Maximum zone-centre phonon frequency without LO shift and electronic permittivity of crystals of space group R3m

Data: maximum zone-centre phonon frequency without LO shift and electronic permittivity of 10 crystals of space group R3m, each value calculated in the unnamed plane-wave code with PBEsol.

```json
[
  {"crystal": "B4AsP3", "max. phonon at Γ, no LO shift (cm⁻¹)": 800, "electronic relative permittivity": 9.5},
  {"crystal": "Al4AsP3", "max. phonon at Γ, no LO shift (cm⁻¹)": 454, "electronic relative permittivity": 8.6},
  {"crystal": "BaTiO3", "max. phonon at Γ, no LO shift (cm⁻¹)": 517, "electronic relative permittivity": 6.0},
  {"crystal": "MgZnS2", "max. phonon at Γ, no LO shift (cm⁻¹)": 388, "electronic relative permittivity": 5.1},
  {"crystal": "CuCSN", "max. phonon at Γ, no LO shift (cm⁻¹)": 2162, "electronic relative permittivity": 5.1},
  {"crystal": "BaSrZr2O6", "max. phonon at Γ, no LO shift (cm⁻¹)": 819, "electronic relative permittivity": 4.8},
  {"crystal": "BaSrHf2O6", "max. phonon at Γ, no LO shift (cm⁻¹)": 837, "electronic relative permittivity": 4.6},
  {"crystal": "ScZnGaO4", "max. phonon at Γ, no LO shift (cm⁻¹)": 647, "electronic relative permittivity": 4.5},
  {"crystal": "ZnAlGaO4", "max. phonon at Γ, no LO shift (cm⁻¹)": 731, "electronic relative permittivity": 4.0},
  {"crystal": "MgZnO2", "max. phonon at Γ, no LO shift (cm⁻¹)": 608, "electronic relative permittivity": 3.9}
]
```

Between the maximum zone-centre phonon frequency without LO shift and the electronic permittivity there is no clear relation in this data. Highest value of maximum zone-centre phonon frequency without LO shift: CuCSN, 2162 cm⁻¹. Lowest value: MgZnS2, 388 cm⁻¹.